# Overview of the calculated Poisson's ratio, estimated Vickers hardness and volume per atom of crystals that contain phosphorus

The table collects the calculated Poisson's ratio, estimated Vickers hardness and volume per atom of 8 crystals that contain phosphorus, obtained with PET-OMat-S as implemented in UPET.

| crystal | structure | Poisson's ratio | estimated Vickers hardness (GPa) | volume per atom (Å³) |
|---|---|---|---|---|
| GaBP2 | P3m1 | 0.207 | 11 | 16.013 |
| Ga8Sb7P | P3m1 | 0.239 | 4 | 28.769 |
| Al3AsP2 | Imm2 | 0.260 | 7 | 21.706 |
| Al4AsP3 | Amm2 | 0.262 | 7 | 21.503 |
| AlGa3P2N2 | P3m1 | 0.264 | 9 | 16.026 |
| AlGaIn2AsP3 | Pmm2 | 0.265 | 5 | 24.183 |
| In3SbP2 | P3m1 | 0.281 | 4 | 29.605 |
| In4SbAsP2 | C2 | 0.281 | 4 | 29.603 |

In most cases, the volume per atom is larger where the Poisson's ratio is higher. One deviation is seen for AlGa3P2N2 compared with Ga8Sb7P: the Poisson's ratio is higher for AlGa3P2N2 (0.264) than for Ga8Sb7P (0.239), whereas the volume per atom of AlGa3P2N2 (16.026 Å³) is smaller than that of Ga8Sb7P (28.769 Å³). The crystals Al4AsP3 and AlGa3P2N2 have nearly the same Poisson's ratio (0.262 and 0.264) but clearly different volumes per atom (21.503 Å³ and 16.026 Å³). The 3 crystals that contain indium have a mean Poisson's ratio of 0.276, compared with 0.246 for the remaining crystals.